All values in the table are calculated. They cover the mean nearest-neighbour distance and surface energy of 11 films that contain gallium and come from PET-OMat-S runs in UPET.

| crystal | crystal structure | film | mean nearest-neighbour distance (Å) | surface energy (J/m²) |
|---|---|---|---|---|
| AlGaAsN(11-20) | P3m1 | 3.5 Å | 1.979 | 0.04 |
| SrAlGaSe4(100) | P4/nbm | 7.7 Å | 2.531 | 0.16 |
| GaAlSb2(010) | Cm | 8.4 Å | 2.771 | 0.33 |
| GaBSbN(11-20) | R3m | 5.2 Å | 1.785 | 0.45 |
| Al3Ga2SbAs4(11-20) | R3m | 4.1 Å | 2.449 | 0.47 |
| Ga5SbAs4(100) | Imm2 | 8.2 Å | 2.494 | 0.50 |
| GaInO3(10-10) | P6_3/mmc | 5.8 Å | 1.981 | 0.76 |
| Al2Ga(001) | I4/mmm | 11.7 Å | 2.874 | 0.84 |
| ScAlGaN3(110) | I4mm | 6.5 Å | 2.038 | 0.87 |
| GaIn3N4(010) | Cm | 5.2 Å | 2.019 | 1.31 |
| YAl2GaN4(010) | C2/m | 7.7 Å | 2.013 | 1.95 |

Al2Ga(001) has the largest mean nearest-neighbour distance in the table (2.874 Å), and GaBSbN(11-20) the smallest mean nearest-neighbour distance (1.785 Å). Knowing the surface energy of a crystal here says little about its mean nearest-neighbour distance.